**Comparing crystals that contain calcium by formation energy, mean nearest-neighbour distance and density**

Below are 12 crystals that contain calcium with their formation energy, mean nearest-neighbour distance and density, as calculated in UPET with PET-OMat-S.

```
crystal                     formation energy (eV/atom)  mean nearest-neighbour distance (Å)  density (g/cm³)
CsCaBr3 (cubic perovskite)                     -2.1236                                 3.12            3.565
CaTi2S4 (Imma)                                 -1.4048                                 2.42            2.915
CaLaNi2S6 (Fm-3m)                              -0.8559                                 2.46            4.348
SrCaZn4P4 (C2/m)                               -0.7008                                 2.56            4.218
CaZrCo4Si4 (C2/m)                              -0.6952                                 2.38            5.608
CaCu2GeSe4 (I-42m)                             -0.6215                                 2.48            4.686
Ca3SeC (Pm-3m)                                 -0.5808                                 2.68            2.892
Sr2CaMgCu4Sb4 (C2/m)                           -0.5383                                 2.79            5.707
CaMgSi (Pnma)                                  -0.4326                                 2.86            2.237
CaMg (CsCl type)                               -0.0748                                 3.44            1.712
CaLa5 (C2/m)                                    0.0282                                 3.70            5.350
SrCa (CsCl type)                                0.0303                                 3.95            2.229
```

There is a rough trend that the formation energy is higher where the mean nearest-neighbour distance is larger. CsCaBr3 and CaCu2GeSe4 do not follow this. The mean nearest-neighbour distance of CsCaBr3 is larger (3.12 Å versus 2.48 Å), but its formation energy of -2.1236 eV/atom is lower than the -0.6215 eV/atom of CaCu2GeSe4.

Whether all of these crystals can be made is not something these calculations show, and a few of them exist only on paper.